# Computed maximum zone-centre phonon frequency without LO shift, elastic constant C44, minimum optical phonon frequency and basal-plane phonon-limited hole mobility at 300 K across crystals that contain sulfur

The table below lists the maximum zone-centre phonon frequency without LO shift, elastic constant C44, minimum optical phonon frequency and basal-plane phonon-limited hole mobility at 300 K of 14 crystals that contain sulfur, calculated with PBEsol in Quantum ESPRESSO 7.5. For the mobility, the bands were fitted to HSE06 in VASP, and the electron–phonon couplings come from a GGA in Quantum ESPRESSO.

| crystal | structure | max. phonon at Γ, no LO shift (cm⁻¹) | C44 (GPa) | min. optical phonon at Γ (cm⁻¹) | basal-plane phonon-limited hole mobility at 300 K (cm²/(V s)) |
|---|---|---|---|---|---|
| Zr2SN2 | P-3m1 | 591.9 | 101.19 | 161.5 | 195.30 |
| BPS4 | I-4 | 674.3 | 45.53 | 132.6 | 163.31 |
| SiS2 | I-42d | 541.5 | 32.20 | 114.8 | 23.84 |
| ZnBeS2 | P3m1 | 567.3 | 38.01 | 108.4 | 60.47 |
| Mg2TeS | P-4m2 | 303.2 | 19.28 | 84.1 | 54.38 |
| Zn2SeS | P-4m2 | 287.0 | 43.09 | 78.1 | 77.80 |
| ZnS | wurtzite | 339.4 | 28.33 | 68.5 | 46.13 |
| MgCdS2 | P3m1 | 327.2 | 15.20 | 60.5 | 22.48 |
| MgCdS2 | R3m | 333.6 | 15.20 | 58.7 | 26.75 |
| BeHgS2 | R3m | 590.9 | 29.57 | 54.3 | 29.09 |
| YTlS2 | R-3m | 266.2 | 31.34 | 50.5 | 77.43 |
| MgCdSeS | P3m1 | 329.7 | 13.76 | 46.9 | 18.87 |
| ZnCdSeS | R3m | 276.6 | 18.67 | 44.6 | 68.06 |
| Cd2TeS | P-4m2 | 235.3 | 19.44 | 41.0 | 142.08 |

The highest basal-plane phonon-limited hole mobility at 300 K in the table belongs to Zr2SN2 (195.30 cm²/(V s)), the lowest to MgCdSeS (18.87 cm²/(V s)). By and large, basal-plane phonon-limited hole mobility at 300 K increases along with elastic constant C44 across these crystals. One exception: SiS2 has the higher elastic constant C44 (32.20 GPa against 18.67 GPa for ZnCdSeS), yet its basal-plane phonon-limited hole mobility at 300 K (23.84 cm²/(V s)) is lower than that of ZnCdSeS (68.06 cm²/(V s)). Close in elastic constant C44 (19.28 GPa vs. 19.44 GPa), Mg2TeS and Cd2TeS still differ clearly in basal-plane phonon-limited hole mobility at 300 K: 54.38 cm²/(V s) against 142.08 cm²/(V s).